Table of mean nearest-neighbour distances for crystals that contain titanium

Here are 16 crystals that contain titanium with their mean nearest-neighbour distances. The values were calculated with PBE, using VASP 6.6.1. The mean atomic mass is not a result of the calculations. It follows directly from the formula.

| crystal | mean nearest-neighbour distance (Å) | mean atomic mass (u) |
|---|---|---|
| Hf3TiN2 (Cc) | 2.17 | 101.89 |
| TiTaNb5Ru7 (Amm2) | 2.66 | 100.06 |
| TiFeCoPt (P4mm) | 2.52 | 89.43 |
| ZrHfTi3W3Si8 (Pmm2) | 2.62 | 74.34 |
| TiIrSi2 (Pmc2_1) | 2.41 | 74.06 |
| TiTa2NbC4 (P2/m) | 2.22 | 68.84 |
| Ti2Ag (I4/mmm) | 2.84 | 67.87 |
| Hf2TiNb2N5 (I4mm) | 2.18 | 66.07 |
| TiNbAl2Co4 (P4/mmm) | 2.55 | 53.81 |
| CaTi2PbO6 (Amm2) | 1.97 | 43.90 |
| LuSc2TiO6 (R32) | 2.01 | 40.87 |
| TiCr3Si4 (R3) | 2.35 | 39.52 |
| ZrTiO4 (Pnc2) | 1.92 | 33.85 |
| HfTiV4H8 (I-4) | 1.82 | 31.30 |
| ZrTi3O8 (P1) | 1.93 | 30.23 |
| Mg2ZrTiO6 (P4/mmm) | 2.12 | 28.37 |

Ti2Ag has the largest mean nearest-neighbour distance in the table, at 2.84 Å. The smallest mean nearest-neighbour distance belongs to HfTiV4H8, at 1.82 Å. The mean nearest-neighbour distance and the mean atomic mass mostly move together in this table, with a larger mean nearest-neighbour distance usually meaning a higher mean atomic mass. The tendency does not hold for Ti2Ag and Hf3TiN2. Although Ti2Ag has a larger mean nearest-neighbour distance (2.84 Å against 2.17 Å), its mean atomic mass (67.87 u) is lower than that of Hf3TiN2 (101.89 u). Although Hf3TiN2 and Hf2TiNb2N5 hardly differ in mean nearest-neighbour distance (2.17 Å, 2.18 Å), they differ clearly in mean atomic mass (101.89 u, 66.07 u). One caution: a calculation of this kind does not show that a crystal can be made. Some of the ones here exist only on paper.